## Point defects in crystals that contain fluorine: substitution energy, change in volume per atom and distance to the site's neighbours

The table below lists substitution energy, change in volume per atom and distance to the site's neighbours for 14 point defects in crystals that contain fluorine, all calculated at the SevenNet-l3i5 level with SevenNet.

```
crystal,crystal structure,defect,substitution energy (eV),change in volume (%),mean distance to neighbours (Å)
KLaF4,Pmn2_1,"Ca-doped, cell of 24 atoms",-0.50,-3.8,2.28
AlF3,Cmcm,"Si-doped, cell of 24 atoms",4.33,-2.2,1.75
LiPtF6,R-3,"Ge-doped, cell of 32 atoms",-4.76,-1.7,1.83
Sc2H3F3,R32,"Cl-doped, cell of 32 atoms",2.61,-1.5,2.48
Sr2Ti2Sb2OF2,I4/mmm,"Sn-doped, cell of 36 atoms",0.80,0.1,2.92
RbF,rock salt,"Cs-doped, cell of 32 atoms",0.12,1.3,2.96
SrF2,fluorite,"O-doped, cell of 24 atoms",4.62,1.8,2.60
Cs2RbF3,Fmmm,"Se-doped, −1.2% biaxial strain in the (110) plane, cell of 30 atoms",4.78,2.5,3.28
BaSrI2F2,P2_1/m,"O-doped, cell of 24 atoms",3.15,3.2,2.60
CaF2,fluorite,"S-doped, cell of 48 atoms",6.37,3.3,2.62
AlTlF4,I4/mcm,"Ge-doped, cell of 24 atoms",5.90,4.6,1.94
NaF,rock salt,"S-doped, cell of 32 atoms",5.74,5.8,2.59
PbClF,Pmmn,"Se-doped, −2% biaxial strain in the (100) plane, cell of 24 atoms",4.68,5.8,2.87
MgF2,rutile,"S-doped, cell of 24 atoms",6.94,6.4,2.37
```

Where the substitution energy is higher, the change in volume per atom is usually larger too. For Si-doped AlF3 and Cs-doped RbF, things go the other way: Si-doped AlF3 leads in substitution energy with 4.33 eV against 0.12 eV, but its change in volume per atom is smaller, at −2.2 % compared with 1.3 %. Ranked by substitution energy, S-doped MgF2 stands at the top with 6.94 eV and Ge-doped LiPtF6 at the bottom with −4.76 eV.

The defects are neutral, and their energies are for atoms exchanged with the pure elements.